Computed mean nearest-neighbour distance and minimum direct gap across films that contain phosphorus

For 10 films that contain phosphorus, we calculated mean nearest-neighbour distance and minimum direct gap with PBEsol, using the unnamed plane-wave code. The results are given in the following table.

```
crystal              crystal structure                    film  mean nearest-neighbour distance (Å)  minimum direct gap (eV)
Al4SbP3(11-20)                     R3m                   9.9 Å                                2.382                     0.67
In5Sb2AsP2(11-20)                  R3m                   4.4 Å                                2.582                     1.60
Ca2PN3(001)                       Cmce                  16.8 Å                                1.882                     2.69
AlGa3P2N2(010)                      Cm                   8.8 Å                                2.007                     1.52
GaAlP2(010)                     Pmc2_1                   6.7 Å                                2.308                     1.68
Zn7Al7P5S7N2(11-20)                  –  13 Å, N at the surface                                2.185                     1.71
Ga2AsP(110)                      I-42d                   5.9 Å                                2.365                     0.51
Ga2In3As2P3(11-20)                 R3m                   4.1 Å                                2.425                     1.85
AlP(110)                   zinc blende                  13.6 Å                                2.347                     1.32
AlIn2P3(11-20)                    P3m1                   8.1 Å                                2.430                     1.58
```

No clear connection between the mean nearest-neighbour distance and the minimum direct gap can be seen in these data. Crystals that contain nitrogen, of which there are 3, show a mean minimum direct gap of 1.97 eV, while the other crystals average 1.32 eV.